Listed are 11 point defects in crystals that contain rhodium with their distance to the site's neighbours, density of states near the Fermi level and change in volume per atom, as calculated with r2SCAN in the unnamed code.

| crystal | crystal structure | defect | mean distance to neighbours (Å) | DOS within 0.4 eV of the Fermi level (states/eV per atom) | change in volume (%) |
|---|---|---|---|---|---|
| ThGaRh | P-62m | 16.7% Zr | 3.04 | 0.63 | -2.7 |
| HfRh3 | Cu3Au type | Ti-doped, cell of 32 atoms | 2.72 | 0.85 | -0.9 |
| Rh | fcc | 6.25% V | 2.66 | 1.22 | -0.4 |
| CrRh3 | Cu3Au type | Fe-doped, cell of 32 atoms | 2.68 | 1.00 | -0.4 |
| Zr2AlRh4Pb | R-3m | Ta-doped, cell of 32 atoms | 2.64 | 0.51 | -0.4 |
| ThAlRh | P-62m | 11.1% Zn | 2.81 | 0.63 | -0.2 |
| InRh | CsCl type | Sn-doped, cell of 32 atoms | 2.74 | 0.51 | 0.1 |
| TaAl5Rh4 | P4/mmm | Ge-doped, cell of 40 atoms | 2.56 | 0.34 | 0.3 |
| CuRh2Si | Heusler | Zn-doped, cell of 32 atoms | 2.52 | 0.35 | 0.3 |
| Al6CoRh2Ru3 | Cmmm | Ir-doped, cell of 48 atoms | 2.60 | 0.43 | 0.6 |
| Ti2Rh | I4/mmm | 10% Nb | 2.91 | 0.56 | 1.1 |

Crystals with a larger change in volume per atom mostly have a lower density of states near the Fermi level. An exception: the change in volume per atom of Rh with 6.25% V is larger than that of ThGaRh with 16.7% Zr (-0.4 % against -2.7 %), whereas its density of states near the Fermi level is higher (1.22 states/eV per atom against 0.63 states/eV per atom). Of the crystals listed, 4 contain aluminium. Their mean density of states near the Fermi level is 0.48 states/eV per atom, compared with 0.73 states/eV per atom for the others.